VASP calculations with MVS give the effective electron mass and band gap of the 7 crystals that contain tin listed here. All crystal structures had been relaxed with r2SCAN prior to these calculations. Mean atomic masses derive from the chemical formulas, not from the calculations.

\begin{tabular}{lrrr}
\hline
crystal & electron mass (mₑ) & mean atomic mass (u) & band gap (eV) \\
\hline
Si3SnO8 (P-4m2) & 0.78 & 27.6 & 4.836 \\
Si5SnN8 (Pm) & 0.51 & 26.5 & 4.098 \\
SiSn3O8 (P-4m2) & 0.41 & 42.7 & 3.317 \\
Si2GeSn3N8 (Cm) & 0.29 & 42.6 & 2.009 \\
SiSn2N4 (P2\_1/m) & 0.26 & 45.9 & 2.104 \\
SiSn5N8 (Pm) & 0.21 & 52.4 & 1.482 \\
Sn3N4 (P6\_3/m) & 0.16 & 58.9 & 1.122 \\
\hline
\end{tabular}

The band gap ranges from 1.122 eV for Sn3N4 to 4.836 eV for Si3SnO8. Effective electron mass and band gap tend to increase together across the table. One departure: Si2GeSn3N8 exceeds SiSn2N4 in effective electron mass (0.29 mₑ against 0.26 mₑ), while its band gap of 2.009 eV is smaller than the 2.104 eV of SiSn2N4.